# Outward shift of the neighbours and maximum shift of a host atom of point defects in crystals that contain gallium

For 9 point defects in crystals that contain gallium, the outward shift of the neighbours and maximum shift of a host atom were calculated with GFN1-xTB, using tblite. The results are given in the following table.

```
crystal	crystal structure	defect	mean outward shift of neighbours (Å)	max. shift of a host atom (Å)
Al4GaAs2P3	R3m	P-on-As antisite (next to 1 Al and 3 Ga), cell of 30 atoms	-0.05	0.077
Ga8As7N	R3	Ga vacancy (site 3 of 4), cell of 31 atoms	-0.25	0.814
AlGa6As7	R3m	Ga vacancy (site 2 of 6), cell of 41 atoms	-0.16	0.254
Al2GaAs3	C2/m	As-on-Ga antisite, cell of 30 atoms	0.00	0.062
Ga4SbAs3	P-43m	As-on-Sb antisite, cell of 32 atoms	-0.13	0.134
AlGaAsP	Pmm2	Al-on-P antisite, cell of 32 atoms	0.02	0.222
Al5GaP6	C222	P vacancy (next to 3 Al and 1 Ga), cell of 23 atoms	-0.10	0.601
Al2Ga2InAs5	R3m	As vacancy (next to 4 Ga), cell of 29 atoms	-0.38	0.761
AlGa4As5	R3m	Ga vacancy (site 1 of 4), cell of 29 atoms	-0.13	0.152
```

Of the crystals in the table, the Ga vacancy in Ga8As7N had the largest maximum shift of a host atom, at 0.814 Å, and the As-on-Ga antisite in Al2GaAs3 the smallest, at 0.062 Å. On the whole, the outward shift of the neighbours decreased as the maximum shift of a host atom increased, so that crystals with a larger maximum shift of a host atom mostly had a smaller outward shift of the neighbours. A comparison of the Al-on-P antisite in AlGaAsP and the P-on-As antisite in Al4GaAs2P3 gave a contrary result: the Al-on-P antisite in AlGaAsP had a larger maximum shift of a host atom (0.222 Å, against 0.077 Å for the P-on-As antisite in Al4GaAs2P3), but its outward shift of the neighbours was larger (0.02 Å, against -0.05 Å).